### Results for crystals that contain cobalt: degree of spin polarisation near the Fermi level, formation energy and density of states near the Fermi level

Listed here are degree of spin polarisation near the Fermi level, formation energy and density of states near the Fermi level for 14 crystals that contain cobalt. The values were obtained from calculations with PBE in CP2K.

```
crystal             degree of spin polarisation (%)  formation energy (eV/atom)  DOS within 0.2 eV of the Fermi level (states/eV per atom)
Co3Ag (Cu3Au type)                               74                       0.361                                                      1.078
Co6RuW (P-6m2)                                   17                       0.057                                                      0.975
ZnCo3C (Pm-3m)                                   56                       0.002                                                      0.707
Ga2FeCo (Pmc2_1)                                 46                      -0.082                                                      0.799
TaCo6W (P-6m2)                                    4                      -0.128                                                      0.751
Co2CuGe2 (Pmma)                                   8                      -0.136                                                      0.537
CoNiSiGe (P4mm)                                  34                      -0.144                                                      0.568
Al2Co5Pt (R-3m)                                  56                      -0.220                                                      0.905
MnCo2Ge (Heusler)                                93                      -0.233                                                      0.337
Al2FeCo (Pmc2_1)                                 56                      -0.279                                                      0.814
TiNbCoSi2 (I-4m2)                                12                      -0.309                                                      0.899
FeCoB2 (P2_1/m)                                  67                      -0.311                                                      0.606
Ti2TaCo3Ge3 (Amm2)                                3                      -0.462                                                      0.698
HfCo3P2 (P6/mmm)                                 39                      -0.633                                                      0.777
```

At the top of the range in degree of spin polarisation near the Fermi level stands MnCo2Ge with 93 %. At the bottom stands Ti2TaCo3Ge3 with 3 %. No consistent tendency links the degree of spin polarisation near the Fermi level to the formation energy among the listed crystals. For TiNbCoSi2 and FeCoB2, the values of formation energy lie close together (-0.309 eV/atom, -0.311 eV/atom), whereas those of degree of spin polarisation near the Fermi level do not (12 %, 67 %).